For 12 crystals of three elements I computed the band gap, volume per atom and width of the top valence band using PBEsol as implemented in the unnamed plane-wave code. The values are collected below.

| crystal | structure | band gap (eV) | volume per atom (Å³) | top valence band width (eV) |
|---|---|---|---|---|
| TaAgO3 | R-3c | 1.8 | 11.9 | 0.35 |
| BaZrO3 | I4/mcm | 3.3 | 14.6 | 0.48 |
| BAsO4 | I-4 | 4.6 | 11.5 | 0.50 |
| Bi2SiO5 | Cmc2_1 | 2.7 | 13.8 | 0.53 |
| YOF | R-3m | 5.0 | 12.9 | 0.55 |
| CuScO2 | P6_3/mmc | 2.3 | 12.5 | 0.60 |
| PbZrO3 | R3c | 3.0 | 14.2 | 0.74 |
| SbSI | Pnma | 1.6 | 29.0 | 0.94 |
| BaTiO3 | R3m | 2.3 | 12.7 | 0.98 |
| Sr3AsN | Pm-3m | 0.4 | 25.6 | 1.55 |
| BaCd2P2 | P-3m1 | 0.8 | 24.7 | 1.72 |
| CrAgO2 | R-3m | 0.3 | 11.7 | 3.19 |

CrAgO2 has the largest width of the top valence band in the table, 3.19 eV, and TaAgO3 the smallest, 0.35 eV. As a rule, a larger width of the top valence band goes with a smaller band gap in this table. An exception I find is YOF, whose width of the top valence band (0.55 eV) is larger than that of TaAgO3 (0.35 eV) while its band gap (5.0 eV) is larger than that of TaAgO3 (1.8 eV). PBEsol usually gives band gaps below the measured values.